## Table of density of states near the Fermi level and Fermi velocity for crystals that contain aluminium

For 11 crystals that contain aluminium I have put together the density of states near the Fermi level and Fermi velocity below. None of these numbers are measured. They come from PW91 calculations run in SIESTA 5.4.2. The crystal structures themselves had been relaxed beforehand with a different method, PBEsol. The mean atomic mass is not a result of the calculations. It follows directly from the formula. Calculations of this sort don't establish that each crystal can be made, and some of them exist only on paper.

```
crystal             DOS within 0.2 eV of the Fermi level (states/eV per atom)  mean atomic mass (u)  mean Fermi velocity (×10⁵ m/s)
AlCoPt (P3m1)                                                           0.884                    94                            3.00
Al3Au (I4/mmm)                                                          0.343                    69                           12.49
AlBAsN (Pmm2)                                                           0.204                    32                            8.21
Al2RhRu (P4/mmm)                                                        0.378                    64                            6.07
TiAlCoCu (P4mm)                                                         0.680                    49                            2.96
AlBSbN (Pmm2)                                                           0.261                    43                            6.97
AlMo (R-3m)                                                             0.644                    61                            5.87
TaAlCoCu (P4mm)                                                         0.608                    83                            3.63
AlBPN (Pmm2)                                                            0.161                    21                            8.60
AlNi3 (Cu3Au type)                                                      0.831                    51                            2.49
NbAlCoCu (P4mm)                                                         0.622                    61                            3.61
```

The density of states near the Fermi level and the Fermi velocity mostly move in opposite directions here, with a higher density of states near the Fermi level usually meaning a lower Fermi velocity. Compare Al3Au with AlBAsN: the density of states near the Fermi level is 0.343 states/eV per atom for Al3Au and 0.204 states/eV per atom for AlBAsN, so Al3Au has the higher density of states near the Fermi level. Even so, its Fermi velocity of 12.49 ×10⁵ m/s is higher than the 8.21 ×10⁵ m/s of AlBAsN.